**Defect formation energy and gap between filled and empty levels for a set of point defects in crystals that contain oxygen**

For 10 point defects in crystals that contain oxygen I computed defect formation energy and gap between filled and empty levels at the PBEsol level in SIESTA. The table gives the values.

| crystal | crystal structure | defect | defect formation energy (eV) | gap between filled and empty levels (eV) |
|---|---|---|---|---|
| ScAlCu2O4 | C2/m | Sc-on-Al antisite, cell of 32 atoms | -1.6 | 2.152 |
| LaYAl2O6 | R32 | Y-on-La antisite, cell of 40 atoms | 0.0 | 4.654 |
| ScAl3O6 | P-3m1 | Al-on-Sc antisite, cell of 40 atoms | 1.7 | 3.476 |
| ScAl2GaO6 | R3 | Ga-on-Sc antisite, cell of 40 atoms | 4.3 | 4.279 |
| Ca3SnO | Pm-3m | Sn vacancy, cell of 34 atoms | 4.7 | 0.000 |
| CaH12Br2O6 | P321 | Br vacancy, cell of 41 atoms | 4.8 | 0.000 |
| LuScSi2O7 | C2 | O vacancy (site 1 of 4), cell of 32 atoms | 6.0 | 2.751 |
| MgTaNbO6 | P-42_1m | Mg vacancy, cell of 35 atoms | 8.8 | 0.000 |
| Ba2H3NO6 | P-62m | Ba vacancy, cell of 23 atoms | 9.8 | 0.000 |
| TiZnO3 | R-3 | Ti vacancy, cell of 39 atoms | 14.8 | 0.000 |

Among the entries, 4 crystals contain aluminium. Their mean gap between filled and empty levels comes to 3.640 eV, while the remaining crystals give 0.458 eV. Sorting by defect formation energy shows a tendency: the crystals with a higher defect formation energy mostly have a smaller gap between filled and empty levels. The Ga-on-Sc antisite in ScAl2GaO6 and the Sc-on-Al antisite in ScAlCu2O4 are an exception. The Ga-on-Sc antisite in ScAl2GaO6 has the higher defect formation energy (4.3 eV against -1.6 eV). Yet its gap between filled and empty levels is larger, at 4.279 eV against 2.152 eV.